## Films with (010) faces: work function and density of states near the Fermi level

Each of the 11 films with (010) faces in the table has its work function and density of states near the Fermi level listed, as calculated with revPBE in GPAW 26.7.0. The geometries were taken from an earlier relaxation with PBE.

| crystal | crystal structure | film | work function (eV) | DOS within 0.2 eV of the Fermi level (states/eV per atom) |
|---|---|---|---|---|
| YCoC2(010) | Amm2 | 11.3 Å | 3.991 | 0.39 |
| PdPtSi2(010) | Pmc2_1 | 12.2 Å | 4.701 | 0.44 |
| Zn2CrTe3(010) | Imm2 | 19.8 Å | 4.745 | 0.45 |
| VSi(010) | Amm2 | 10.5 Å | 3.961 | 0.69 |
| HfTiSi2(010) | P2_1/m | 3.7 Å | 4.052 | 0.70 |
| TiSi(010) | Cmmm | 10.5 Å | 3.520 | 0.71 |
| TiAlAs(010) | Fdd2 | 8.9 Å | 3.723 | 0.81 |
| NbIrGe(010) | Pnma | 7.8 Å | 4.469 | 0.84 |
| TiMoGe2(010) | P-6m2 | 9.1 Å | 3.838 | 0.87 |
| VPt2(010) | Immm | 7.6 Å | 4.640 | 1.12 |
| TiTa3(010) | Cmmm | 9.3 Å | 4.562 | 1.77 |

For the density of states near the Fermi level, the two ends of the table are YCoC2(010) at 0.39 states/eV per atom and TiTa3(010) at 1.77 states/eV per atom. Knowing the density of states near the Fermi level of a crystal in this table tells little about its work function.